Worked example: band gaps of crystals that contain oxygen

Consider the 14 crystals that contain oxygen in the table below, whose band gaps have been obtained from B3LYP calculations run in the unnamed code. Before these calculations, the structures were relaxed with PBEsol, a different method. Note that the column for the mean atomic mass comes from the formula alone and not from the calculations.

```
crystal              mean atomic mass (u)  band gap (eV)
PbTiO3 (I4/mcm)                     60.61          3.038
Ba2HfTiO6 (Fm-3m)                   59.70          4.333
Sr2HfGeO6 (Fm-3m)                   52.24          6.835
GaInCdO4 (R3m)                      51.56          2.571
BaSrZrTiO6 (I-4)                    46.00          4.387
Ba2SrTi3O9 (P4/mmm)                 43.32          3.579
Li2NbBiO6 (R3)                      41.18          3.199
Sr2ZrTiO6 (P4/mcc)                  41.03          4.348
Ba2CaTi3O9 (P4/mmm)                 40.16          3.570
MgGaInO4 (R3m)                      38.98          4.046
SiGe3N4O2 (P1)                      33.40          5.131
K4MoCO6 (C2)                        30.03          2.101
K4TiCO6 (C2)                        26.02          5.606
Si3GeN4O2 (P1)                      24.49          6.162
```

- Of all the crystals in the table, Sr2HfGeO6 has the largest band gap, 6.835 eV, and K4MoCO6 the smallest, 2.101 eV.
- If we compare the mean atomic mass with the band gap, no clear pattern emerges from these crystals.
- Taking the 3 crystals that contain germanium as one group, we find a mean band gap of 6.043 eV, and for all other crystals 3.707 eV.
- A similar mean atomic mass does not guarantee a similar band gap. For Sr2HfGeO6 and GaInCdO4 the mean atomic mass is 52.24 u and 51.56 u, but the band gap is 6.835 eV and 2.571 eV.